**Band gap and effective hole mass of crystals that contain scandium from calculation**

Using FLEUR with PW91, the band gap and effective hole mass were calculated for 10 crystals that contain scandium, and the table below presents them side by side. Before these calculations, the crystal structures had been relaxed with a different method, namely PBE.

```
crystal,structure,band gap (eV),hole mass (mₑ)
Sc3C2I,P-3m1,0.31,0.37
Sc5Al2N7,R-3m,0.33,0.42
YSc2InN4,R3m,0.80,0.42
YScAlN3,P3m1,0.39,0.43
Y2Sc2InN5,R3m,0.64,0.43
ScInN2,Fd-3m,1.56,0.64
Y2ScInN4,C2/m,0.98,0.65
Sc5Ga2N7,R-3m,0.64,0.66
Sc2Al3In3N8,Cmm2,1.56,0.85
ScInN2,P-4m2,1.20,1.15
```

ScInN2 (Fd-3m) and Y2ScInN4 have nearly the same effective hole mass, 0.64 mₑ and 0.65 mₑ, yet their band gap differs clearly, at 1.56 eV and 0.98 eV respectively. A general trend links the two properties, in that a larger effective hole mass usually comes with a larger band gap. YScAlN3 and YSc2InN4 run against this tendency. YScAlN3 has the larger effective hole mass (0.43 mₑ against 0.42 mₑ), while its band gap of 0.39 eV is smaller than the 0.80 eV of YSc2InN4. Another case runs against the tendency too. The effective hole mass of Sc5Ga2N7 is larger than that of ScInN2 (Fd-3m), 0.66 mₑ as against 0.64 mₑ, but Sc5Ga2N7 shows a smaller band gap, 0.64 eV as opposed to 1.56 eV. Grouping the table in two, the 6 crystals that contain indium reach a mean band gap of 1.12 eV, and the other crystals one of 0.42 eV.

Calculations of this kind do not show whether all of these crystals can actually be made, and some of them exist only on paper.